We calculated the effective electron mass and elastic constant C44 of 8 crystals of space group P3m1 with PBEsol in ABINIT 10.8.3. The table reports the results.

```
crystal,electron mass (mₑ),C44 (GPa)
MgZn2TeS2,0.1,20
Zn3HgSeS3,0.1,24
Zn3CdSeS3,0.1,24
ZnBeTeSe,0.1,27
YGaN2,0.1,30
YAlN2,0.2,35
ScInN2,0.2,60
ScAlGaN3,0.5,119
```

On the whole, the crystals with the higher elastic constant C44 are also those with the larger effective electron mass. The elastic constant C44 is highest for ScAlGaN3 (119 GPa). It is lowest for MgZn2TeS2 (20 GPa). For the 4 crystals that contain zinc, the mean elastic constant C44 is 24 GPa. It is 61 GPa for all other crystals.